**Calculated band gap, density and volume per atom of crystals that contain magnesium**

Listed below are 10 crystals that contain magnesium together with their band gap, density and volume per atom, as calculated with LDA in GPAW 26.7.0. The mean atomic mass is included for reference. It comes from the formula, not from the calculations.

| crystal | mean atomic mass (u) | band gap (eV) | density (g/cm³) | volume per atom (Å³) |
|---|---|---|---|---|
| MgAuSn (half-Heusler) | 113.3 | 0.0 | 8.8 | 21.368 |
| MgCdAg2 (Heusler) | 88.1 | 0.0 | 8.6 | 17.046 |
| Mg4GePb (P4/mmm) | 62.8 | 0.0 | 4.5 | 23.022 |
| YMgGa (P-62m) | 61.0 | 0.0 | 4.8 | 21.163 |
| CsMg4As2P (P4/mmm) | 51.4 | 1.1 | 3.5 | 24.624 |
| LiMgSb (half-Heusler) | 51.0 | 1.1 | 3.7 | 23.103 |
| Mg8Te2Se3S3 (P3m1) | 48.9 | 1.3 | 3.2 | 25.447 |
| Mg3As2 (C2/m) | 44.6 | 0.8 | 3.6 | 20.357 |
| MgNiP (half-Heusler) | 38.0 | 0.0 | 4.6 | 13.799 |
| Mg2CuO3 (P-3m1) | 26.7 | 0.0 | 4.9 | 9.026 |

The volume per atom is largest for Mg8Te2Se3S3 (25.447 Å³) and smallest for Mg2CuO3 (9.026 Å³). The volume per atom and the band gap broadly go together: where the volume per atom is larger, the band gap is usually larger as well.

The tendency breaks down for Mg4GePb and Mg3As2: Mg4GePb has the larger volume per atom of the two (23.022 Å³ against 20.357 Å³), yet its band gap (0.0 eV) is smaller than that of Mg3As2 (0.8 eV). Mg4GePb and LiMgSb have almost equal volume per atom, 23.022 Å³ and 23.103 Å³, yet their band gap is quite different: 0.0 eV for the first and 1.1 eV for the second.